Calculated basal-plane product of resistivity and mean free path and Drude plasma energy across crystals with the hcp structure

The table below lists basal-plane product of resistivity and mean free path and Drude plasma energy for 8 crystals with the hcp structure, all calculated with WC in FLEUR MaX-R8.1. The structures used here had already been relaxed with PBEsol.

```
crystal  basal-plane product of resistivity and mean free path (×10⁻¹⁶ Ω m²)  Drude plasma energy (eV)
Ru                                                                     5.115                       8.9
Os                                                                     6.358                       8.6
Tc                                                                     5.495                       8.3
Re                                                                     6.814                       7.8
Tl                                                                    12.431                       7.8
Li                                                                     9.371                       6.5
Hf                                                                    15.114                       4.2
Ti                                                                    12.398                       3.9
```

- The largest basal-plane product of resistivity and mean free path in the table belongs to Hf (15.114 ×10⁻¹⁶ Ω m²), the smallest to Ru (5.115 ×10⁻¹⁶ Ω m²).
- As a rule, crystals with a larger basal-plane product of resistivity and mean free path here have a lower Drude plasma energy, though not every pair follows it.
- The tendency does not hold for Tl and Li. The basal-plane product of resistivity and mean free path is 12.431 ×10⁻¹⁶ Ω m² for Tl and 9.371 ×10⁻¹⁶ Ω m² for Li, while the Drude plasma energy is 7.8 eV and 6.5 eV respectively, so the Drude plasma energy of Tl is higher.
- Compare Tl and Ti: almost equal in basal-plane product of resistivity and mean free path (12.431 ×10⁻¹⁶ Ω m² against 12.398 ×10⁻¹⁶ Ω m²), but well apart in Drude plasma energy (7.8 eV against 3.9 eV).